Calculated density and mean nearest-neighbour distance for 10 crystals of space group Imm2 are tabulated here. Method: PBEsol, program: VASP.

```
crystal,density (g/cm³),mean nearest-neighbour distance (Å)
HfNbWN3,12.9,2.16
Ge3Pb5O8,8.1,2.13
Si4GeC5,3.8,1.89
Al2MoB2,4.6,2.02
LuTaO4,9.1,1.99
TaNbCo2Ru2,12.0,2.55
AlGa3InAs5,5.1,2.48
TiRuMo2CN,8.7,2.02
Nb2SiO,7.0,2.33
Cd2Hg3Te4Se,7.1,2.75
```

In this set, the density does not follow the mean nearest-neighbour distance in any clear way. A similar mean nearest-neighbour distance does not ensure a similar density: HfNbWN3 and Ge3Pb5O8 have 2.16 Å and 2.13 Å, yet 12.9 g/cm³ and 8.1 g/cm³.